Table of minimum direct gaps for crystals of four elements

Below are calculated minimum direct gaps for 10 crystals of four elements. Method: rVV10, program: VASP. The geometries used here were relaxed with PBE+D3(BJ) first. The mean atomic mass column isn't a calculated result. It follows directly from the formula.

```json
[
  {"crystal": "WMo3Se7S", "structure": "P3m1", "mean atomic mass (u)": 88.0, "minimum direct gap (eV)": 0.958},
  {"crystal": "GaInSeS", "structure": "P6_3mc", "mean atomic mass (u)": 73.9, "minimum direct gap (eV)": 0.453},
  {"crystal": "AlCuI3Br", "structure": "Cm", "mean atomic mass (u)": 91.9, "minimum direct gap (eV)": 0.793},
  {"crystal": "Ag4I2BrCl", "structure": "I4mm", "mean atomic mass (u)": 100.1, "minimum direct gap (eV)": 0.830},
  {"crystal": "BiSb3Te3S3", "structure": "R3m", "mean atomic mass (u)": 105.3, "minimum direct gap (eV)": 0.343},
  {"crystal": "WMoSe2S2", "structure": "Cm", "mean atomic mass (u)": 83.6, "minimum direct gap (eV)": 1.356},
  {"crystal": "Mo4Te2Se3S3", "structure": "P3m1", "mean atomic mass (u)": 81.0, "minimum direct gap (eV)": 0.648},
  {"crystal": "Bi5AsTe3Se3", "structure": "P3m1", "mean atomic mass (u)": 145.0, "minimum direct gap (eV)": 0.220},
  {"crystal": "MgZnH4O4", "structure": "C2/m", "mean atomic mass (u)": 15.8, "minimum direct gap (eV)": 3.164},
  {"crystal": "WMo2SeS5", "structure": "P3m1", "mean atomic mass (u)": 68.3, "minimum direct gap (eV)": 1.486}
]
```

There is a rough inverse trend. A higher mean atomic mass usually comes with a smaller minimum direct gap. Compare WMo3Se7S and GaInSeS: WMo3Se7S has a mean atomic mass of 88.0 u and GaInSeS one of 73.9 u, so WMo3Se7S has the higher mean atomic mass. Its minimum direct gap is larger, though: 0.958 eV for WMo3Se7S, 0.453 eV for GaInSeS. Of all the crystals here, Bi5AsTe3Se3 has the smallest minimum direct gap, 0.220 eV, and MgZnH4O4 the largest, 3.164 eV.